Calculated density of states near the Fermi level and work function of films with (100) faces

The table below contains 10 films with (100) faces, together with their density of states near the Fermi level and work function as calculated in CP2K 2026.2 with LDA. The crystal structures had been relaxed with r2SCAN before these calculations.

<table>
<tr><th>crystal</th><th>crystal structure</th><th>film</th><th>DOS within 0.2 eV of the Fermi level (states/eV per atom)</th><th>work function (eV)</th></tr>
<tr><td>ZrTi2N3(100)</td><td>C2/m</td><td>13.0 Å</td><td>0.38</td><td>2.9</td></tr>
<tr><td>CaNiGe(100)</td><td>P4/nmm</td><td>12.4 Å</td><td>0.71</td><td>3.3</td></tr>
<tr><td>Sc5GeTe4(100)</td><td>I4/m</td><td>9.1 Å</td><td>0.66</td><td>3.6</td></tr>
<tr><td>KNi2Se2(100)</td><td>I4/mmm</td><td>5.8 Å</td><td>1.23</td><td>3.8</td></tr>
<tr><td>Ti3MoN2(100)</td><td>Imm2</td><td>6.2 Å</td><td>0.81</td><td>3.9</td></tr>
<tr><td>V2In(100)</td><td>I4/mmm</td><td>6.3 Å</td><td>1.46</td><td>3.9</td></tr>
<tr><td>VNi2(100)</td><td>Immm</td><td>6.2 Å</td><td>1.20</td><td>4.6</td></tr>
<tr><td>MgAlB4(100)</td><td>Immm</td><td>6.1 Å</td><td>0.28</td><td>4.9</td></tr>
<tr><td>Ni4Mo(100)</td><td>I4/m</td><td>8.5 Å</td><td>1.05</td><td>5.0</td></tr>
<tr><td>NaNiO2(100)</td><td>C2/m</td><td>7.5 Å</td><td>0.31</td><td>5.6</td></tr>
</table>

The largest work function in the table belongs to NaNiO2(100), at 5.6 eV, and the smallest to ZrTi2N3(100), at 2.9 eV. Knowing the work function of a crystal in this table gives no clear indication of its density of states near the Fermi level.